My calculations with PBEsol in SIESTA 5.4.2 gave the mean nearest-neighbour distance, lattice parameter b and lattice parameter c of the 6 crystals of space group Pmn2_1 that contain gold shown in the table.

```
crystal	mean nearest-neighbour distance (Å)	b (Å)	c (Å)
Ga4CdAu	2.65	7.5202	7.6758
Ga4AgAu	2.66	7.0137	8.5654
Au3PS4	2.21	6.8015	6.5687
ZnGa4Au	2.64	6.5672	7.6813
Ga4CuAu	2.58	6.4730	7.7008
AuRuGe2	2.50	5.7138	6.3486
```

As far as I can see, the lattice parameter c tends to be larger where the mean nearest-neighbour distance is larger, with some exceptions. An example that breaks the pattern is Ga4CdAu compared with Ga4CuAu. Its mean nearest-neighbour distance (2.65 Å) is larger than that of Ga4CuAu (2.58 Å), and still its lattice parameter c (7.6758 Å) is smaller than the 7.7008 Å of Ga4CuAu. At the top of the range for lattice parameter c is Ga4AgAu with 8.5654 Å, and at the bottom is AuRuGe2 with 6.3486 Å.